Listed here are 7 crystals of space group R-3m together with their band gap and volume per atom, each value having been calculated at the WC level in SIESTA 5.4.2.

```
crystal   band gap (eV)  volume per atom (Å³)
HfSn               0.00                21.897
TaAl               0.00                16.957
RhAgO2             0.40                12.664
Sr3Bi2O8           0.81                16.882
NaLaSe2            2.06                27.957
KLaSe2             2.17                31.579
RbLaSe2            2.18                33.264
```

Replacing one element by its heavier congeners gives NaLaSe2 2.06 eV, KLaSe2 2.17 eV, RbLaSe2 2.18 eV, and the band gap increases each time. A larger band gap is usually accompanied by a larger volume per atom in this table.

Not every crystal fits. Sr3Bi2O8 has a larger band gap than HfSn (0.81 eV against 0.00 eV), but a smaller volume per atom (16.882 Å³ against 21.897 Å³). For the 3 crystals that contain lanthanum, the band gap averages 2.14 eV. The other crystals have a mean value of 0.30 eV.